Calculations with PBEsol in Quantum ESPRESSO give the density, density of states near the Fermi level and lattice parameter a shown here. The set holds 9 crystals with the zinc-blende structure. Unlike the other values, the mean atomic mass is not computed. It is read off the formula.

| crystal | mean atomic mass (u) | density (g/cm³) | DOS within 0.2 eV of the Fermi level (states/eV per atom) | a (Å) |
|---|---|---|---|---|
| FeSi | 42.0 | 4.19 | 1.5 | 5.103 |
| TaSn | 149.8 | 8.22 | 1.1 | 6.232 |
| NbP | 61.9 | 4.88 | 1.0 | 5.525 |
| VN | 32.5 | 5.13 | 1.0 | 4.382 |
| MoC | 54.0 | 7.16 | 0.6 | 4.643 |
| BiSb | 165.4 | 6.32 | 0.5 | 7.032 |
| CoSi | 43.5 | 4.56 | 0.5 | 5.024 |
| BiP | 120.0 | 6.05 | 0.5 | 6.411 |
| ZrN | 52.6 | 5.86 | 0.4 | 4.923 |

BiSb has the largest lattice parameter a in the table, at 7.032 Å. VN has the smallest lattice parameter a, at 4.382 Å. Look at mean atomic mass and lattice parameter a side by side. A higher mean atomic mass usually comes with a larger lattice parameter a. Not every crystal fits. MoC has a higher mean atomic mass than FeSi (54.0 u against 42.0 u), but a smaller lattice parameter a (4.643 Å against 5.103 Å).